# A look at the formation energy, Young's modulus and minimum optical phonon frequency of crystals that contain niobium

For this comparison I took 8 crystals that contain niobium and calculated their formation energy, Young's modulus and minimum optical phonon frequency with PET-OMAD-S, using UPET 0.3.1.

```
crystal	formation energy (eV/atom)	Young's modulus (GPa)	min. optical phonon at Γ (cm⁻¹)
TaNb3Sb4 (Pmm2)	-0.185	164.86	51.1
ZrNb3Si4 (Pmm2)	-0.468	155.40	69.0
TiNbGe4 (Amm2)	-0.408	163.64	90.3
Nb4VC5 (R-3m)	-0.584	381.03	103.9
Hf2NbC3 (I4/mmm)	-0.910	405.35	125.1
Ti3Nb3Si4 (Amm2)	-0.819	252.21	126.7
Nb2Mo (CdI2 type)	-0.063	131.82	148.6
Ti3NbSi4 (Pm)	-0.823	246.35	160.2
```

As a rule of thumb, the Young's modulus and the formation energy pull in opposite directions here: where the Young's modulus is higher, the formation energy tends to be lower. The tendency does not hold for TaNb3Sb4 compared with ZrNb3Si4. Although the Young's modulus of TaNb3Sb4 is higher (164.86 GPa against 155.40 GPa), its formation energy, -0.185 eV/atom, is higher than the -0.468 eV/atom of ZrNb3Si4.